Calculated minimum optical phonon frequency, longitudinal speed of sound and Debye temperature for crystals of space group P6_3/mmc

For each of 8 crystals of space group P6_3/mmc, the minimum optical phonon frequency, longitudinal speed of sound and Debye temperature were calculated with PBEsol in Quantum ESPRESSO 7.5 and entered in the table below.

| crystal | min. optical phonon at Γ (cm⁻¹) | longitudinal speed of sound (km/s) | elastic Debye temperature (K) |
|---|---|---|---|
| Si | 94.3 | 8.66 | 620.21 |
| Cu | 82.8 | 5.21 | 378.95 |
| AlCuO2 | 74.6 | 7.58 | 623.23 |
| ZrOs2 | 60.9 | 5.11 | 326.83 |
| Pd | 57.1 | 4.74 | 277.39 |
| GaCuO2 | 51.5 | 6.35 | 474.04 |
| KZnAs | 46.9 | 4.23 | 285.32 |
| InCuO2 | 36.2 | 5.39 | 339.78 |

Sorting the table by Debye temperature shows the longitudinal speed of sound increasing for the most part. Cu and InCuO2 do not fit the pattern. With 378.95 K, Cu has a higher Debye temperature than InCuO2 with 339.78 K, yet the longitudinal speed of sound of Cu (5.21 km/s) is lower than that of InCuO2 (5.39 km/s). Si shows the highest longitudinal speed of sound in the table (8.66 km/s), KZnAs the lowest (4.23 km/s).